# Crystals of space group Pmmm: computed lattice parameter b and degree of spin polarisation near the Fermi level

For 14 crystals of space group Pmmm, the lattice parameter b and degree of spin polarisation near the Fermi level given here come from PBE calculations run in GPAW 26.7.0.

```
crystal    b (Å)  degree of spin polarisation (%)
VMnB4      3.005                              8.1
ScCrB4     3.290                             26.8
MnNi3      3.490                             23.9
Fe3Ni3Si2  3.640                             53.1
CoCuPt2    3.647                             57.6
MnCoPd2    3.732                             62.1
MnRu3      3.749                              6.2
FeCoPt2    3.750                             59.0
Fe2PdPt    3.770                             50.8
TiCoCu2    3.941                             18.4
MnFePdPt   3.962                             57.4
TiAlCoPt   4.031                             26.7
HfVGa4     4.061                             15.1
HfCrGa4    4.205                             17.0
```

MnCoPd2 has the highest degree of spin polarisation near the Fermi level in the table (62.1 %), and MnRu3 has the lowest degree of spin polarisation near the Fermi level (6.2 %). Sorting by degree of spin polarisation near the Fermi level does not bring the lattice parameters b into any clear order. For the 4 crystals that contain iron, the mean degree of spin polarisation near the Fermi level comes to 55.1 %, while the other crystals give 26.2 %.